Crystals of space group R-3c: mean nearest-neighbour distance and density

I calculated the mean nearest-neighbour distance and density of 16 crystals of space group R-3c with SevenNet-0, using SevenNet, and the values are collected in the table below. Unlike the other columns, the mean atomic mass needs no calculation. The formula determines it.

| crystal | mean atomic mass (u) | mean nearest-neighbour distance (Å) | density (g/cm³) |
|---|---|---|---|
| CuAu2Sn3 | 135.6 | 2.7420 | 10.1 |
| LuCrO3 | 55.0 | 2.0210 | 8.3 |
| LuInO3 | 67.6 | 2.0855 | 8.0 |
| LaGaO3 | 51.3 | 2.0852 | 7.0 |
| LaFeO3 | 48.6 | 2.1039 | 6.4 |
| LaScO3 | 46.4 | 2.1600 | 5.7 |
| YCrO3 | 37.8 | 2.0437 | 5.5 |
| YAlO3 | 32.8 | 1.9791 | 5.2 |
| RhF3 | 40.0 | 2.0112 | 5.1 |
| Ag2Cl3 | 64.4 | 2.6336 | 4.5 |
| NiCO3 | 23.7 | 1.4561 | 4.3 |
| ZnCO3 | 25.1 | 1.4668 | 4.2 |
| GaF3 | 31.7 | 1.9198 | 4.2 |
| FeBO3 | 22.9 | 1.5209 | 4.1 |
| Mg3N2 | 20.2 | 2.1022 | 2.7 |
| NaNO3 | 17.0 | 1.5016 | 2.2 |

Where the mean atomic mass is higher, the mean nearest-neighbour distance is mostly larger as well. YAlO3 and Mg3N2 don't fit the trend. Although YAlO3 has the higher mean atomic mass (32.8 u versus 20.2 u), its mean nearest-neighbour distance is smaller: 1.9791 Å against 2.1022 Å. The spread in mean nearest-neighbour distance is set by CuAu2Sn3, at 2.7420 Å, and NiCO3, at 1.4561 Å.